Calculated distance to the site's neighbours and change in volume per atom of point defects in crystals that contain selenium

For 13 point defects in crystals that contain selenium, the distance to the site's neighbours and change in volume per atom were calculated with LDA, using SIESTA. The table collects the results.

```
crystal     crystal structure                                                                defect  mean distance to neighbours (Å)  change in volume (%)
Pb4Se3S                  Pmm2                                                               8.33% I                           3.2525                 1.624
BiSbTeSe2                 R3m                                                                25% As                           3.0202                -2.764
Sn2TeSe                  R-3m                                             S-doped, cell of 28 atoms                           2.9154                -0.786
GeSb2Se4                  R3m                                             S-doped, cell of 28 atoms                           2.9131                -0.733
Pb5SeS4                  Immm                                                                 25% P                           2.8904                -1.871
Sb2Te2Se                   Cm                                                              12.5% Si                           2.7945                -2.422
Li2HfPbSe4               Pmm2                                            Bi-doped, cell of 32 atoms                           2.7936                -0.989
MoSe2                P6_3/mmc                                                                25% Au                           2.7834                 2.887
Cd2SeS                   P3m1  In-doped, −2.4% biaxial strain in the (0001) plane, cell of 36 atoms                           2.6177                 0.892
Zn3HgSe2S2               Amm2                                                                25% Sb                           2.5567                 4.634
Mo2TeSe2S                P3m1                                                                25% As                           2.5530                -1.246
ReSeS                     P-1                                                              8.33% Cl                           2.5227                 0.097
HfSe2               CdI2 type                       5.56% P, −3% biaxial strain in the (0001) plane                           2.4947                -0.952
```

In this table, the distance to the site's neighbours and the change in volume per atom show no clear relation. The distance to the site's neighbours ranges from 2.4947 Å for HfSe2 with 5.56% P to 3.2525 Å for Pb4Se3S with 8.33% I.